## Calculated electron affinity and minimum direct gap of films that contain oxygen

Below, 12 films that contain oxygen are listed together with their electron affinity and minimum direct gap, which were obtained from LDA+U calculations in SIESTA. Relaxation of the crystal structures was carried out earlier with PBEsol.

```
crystal         crystal structure    film  electron affinity (eV)  minimum direct gap (eV)
Sr2HfTiO6(100)               I4/m   5.6 Å                    1.43                    3.900
TiO2(10-11)                P3_121   7.8 Å                    4.32                    3.864
HfTiO4(110)                Pmc2_1   7.1 Å                    3.91                    3.793
MgTiO3(11-20)                 R-3   5.1 Å                    3.49                    3.473
ZrTiO4(100)                 I-4m2   5.8 Å                    3.96                    3.011
MgTi2O5(001)                 Cmcm  10.0 Å                    3.62                    2.983
YVO4(110)                I4_1/amd  10.1 Å                    4.79                    2.859
MgV2O6(110)                  C2/m   9.8 Å                    4.93                    2.623
TiGeO4(010)                  Cmmm   6.4 Å                    5.93                    2.079
TaVO5(010)                 P2_1/m   3.7 Å                    5.01                    1.942
TiSiO4(100)                  Cmmm   9.4 Å                    6.87                    0.985
Cu2O(111)                   Pn-3m   7.3 Å                    4.55                    0.932
```

The electron affinity ranges from 1.43 eV for Sr2HfTiO6(100) to 6.87 eV for TiSiO4(100). Where the electron affinity is larger, the minimum direct gap is mostly smaller. Against the trend, a larger electron affinity is found for TiO2(10-11) than for MgTi2O5(001) (4.32 eV and 3.62 eV), whereas the minimum direct gap of TiO2(10-11) is larger: 3.864 eV, compared with 2.983 eV. A deviation of the same kind is observed for TiGeO4(010) relative to Cu2O(111). The electron affinity of TiGeO4(010) is larger, at 5.93 eV against 4.55 eV, but a larger minimum direct gap is obtained for it (2.079 eV against 0.932 eV).